**The band gaps of crystals that contain tellurium**

For 7 crystals that contain tellurium, the band gaps were calculated with MGGAC using VASP, and the results are given in the following table. The structures used here had previously been relaxed with HSE06. No calculation was needed for the mean atomic mass, which was derived from the formula of each crystal.

```
crystal        structure  band gap (eV)  mean atomic mass (u)
Ge2Bi2Te5             Cm            0.6                   133
Ga2TeSe2              P1            2.2                    85
Al3AgAs2Te2        P-4m2            1.6                    74
Al6Ag2As3PTe4       Fmm2            1.4                    71
Al2TeSe2              P1            3.0                    68
Al6Ag2AsP3Te4       Fmm2            1.3                    66
Al3AgP2Te2         P-4m2            1.2                    63
```

Across these crystals, the band gap varied without any evident pattern with respect to the mean atomic mass. The largest band gap in the table was that of Al2TeSe2 (3.0 eV), and the smallest was that of Ge2Bi2Te5 (0.6 eV).